For 11 sheets that contain tellurium, we calculated the energy above the bulk, layer spacing and mean nearest-neighbour distance with PET-OMat-S+D3(BJ) as implemented in UPET.

```json
[
  {"crystal": "AlTe", "form": "2 layers", "energy above the bulk (J/m²)": 0.3, "layer spacing (Å)": 7.60, "mean nearest-neighbour distance (Å)": 2.6073},
  {"crystal": "Ga3Te2Se", "form": "2 layers", "energy above the bulk (J/m²)": 0.3, "layer spacing (Å)": 7.28, "mean nearest-neighbour distance (Å)": 2.5253},
  {"crystal": "InTe", "form": "3 layers", "energy above the bulk (J/m²)": 0.3, "layer spacing (Å)": 8.74, "mean nearest-neighbour distance (Å)": 2.8230},
  {"crystal": "CdPbTe2", "form": "3 layers", "energy above the bulk (J/m²)": 0.3, "layer spacing (Å)": 8.40, "mean nearest-neighbour distance (Å)": 2.8915},
  {"crystal": "ZnPTe3", "form": "2 layers", "energy above the bulk (J/m²)": 0.3, "layer spacing (Å)": 6.97, "mean nearest-neighbour distance (Å)": 2.4934},
  {"crystal": "ZrTe5", "form": "2 layers", "energy above the bulk (J/m²)": 0.4, "layer spacing (Å)": 7.10, "mean nearest-neighbour distance (Å)": 2.8910},
  {"crystal": "Bi2TeSeS", "form": "2 layers", "energy above the bulk (J/m²)": 0.4, "layer spacing (Å)": 9.69, "mean nearest-neighbour distance (Å)": 2.9398},
  {"crystal": "Bi2Sb2Te2Se3S", "form": "2 layers", "energy above the bulk (J/m²)": 0.4, "layer spacing (Å)": 9.64, "mean nearest-neighbour distance (Å)": 2.8531},
  {"crystal": "Sc2Te2S", "form": "2 layers", "energy above the bulk (J/m²)": 0.4, "layer spacing (Å)": 9.72, "mean nearest-neighbour distance (Å)": 2.6984},
  {"crystal": "CuTe2Cl", "form": "3 layers", "energy above the bulk (J/m²)": 0.5, "layer spacing (Å)": 5.34, "mean nearest-neighbour distance (Å)": 2.4381},
  {"crystal": "W2TeSe3", "form": "2 layers", "energy above the bulk (J/m²)": 0.6, "layer spacing (Å)": 6.64, "mean nearest-neighbour distance (Å)": 2.5688}
]
```

On the whole, the mean nearest-neighbour distance and the layer spacing rise together, with a larger mean nearest-neighbour distance mostly matching a larger layer spacing. CdPbTe2 and Sc2Te2S run against this tendency. CdPbTe2 has the larger mean nearest-neighbour distance of the two (2.8915 Å against 2.6984 Å), yet its layer spacing is smaller (8.40 Å against 9.72 Å). Across the table, the layer spacing spans from 5.34 Å for CuTe2Cl up to 9.72 Å for Sc2Te2S.